The 12 crystals that contain gallium in the table are listed with their elastic constant C33, elastic constant C44 and volume per atom. These were obtained from calculations with PBEsol in VASP.

| crystal | structure | C33 (GPa) | C44 (GPa) | volume per atom (Å³) |
|---|---|---|---|---|
| Al5GaN6 | R3 | 368.3 | 106 | 10.61 |
| GaInB2N4 | I-4 | 301.4 | 202 | 8.92 |
| Ba2TaGaO6 | P4/mmm | 213.4 | 108 | 13.24 |
| Ga2BSb3 | P3m1 | 139.4 | 34 | 24.88 |
| Ga3As2N | I-4m2 | 127.1 | 59 | 18.33 |
| Al2Ga3InP6 | P-4m2 | 124.2 | 59 | 21.05 |
| AlGa4Sb2As3 | R3m | 122.0 | 31 | 25.16 |
| AlGa2Sb3 | P3m1 | 104.2 | 27 | 28.81 |
| GaIn2Sb2As | P3m1 | 90.8 | 22 | 30.50 |
| GaAgHg2Se4 | I-42m | 66.0 | 23 | 26.60 |
| AlGaCdSe4 | I-4 | 52.0 | 30 | 25.25 |
| LiGaTe2 | I-42d | 41.5 | 18 | 29.35 |

A higher elastic constant C44 generally goes with a smaller volume per atom. Compare Ba2TaGaO6 with Al5GaN6: the elastic constant C44 is 108 GPa and 106 GPa, so Ba2TaGaO6 has the higher elastic constant C44. The volume per atom of Ba2TaGaO6 (13.24 Å³) is nevertheless larger than that of Al5GaN6 (10.61 Å³). Mean volume per atom: 12.62 Å³ for the 3 crystals that contain nitrogen, 24.98 Å³ for the rest. The largest volume per atom belongs to GaIn2Sb2As (30.50 Å³), the smallest volume per atom to GaInB2N4 (8.92 Å³).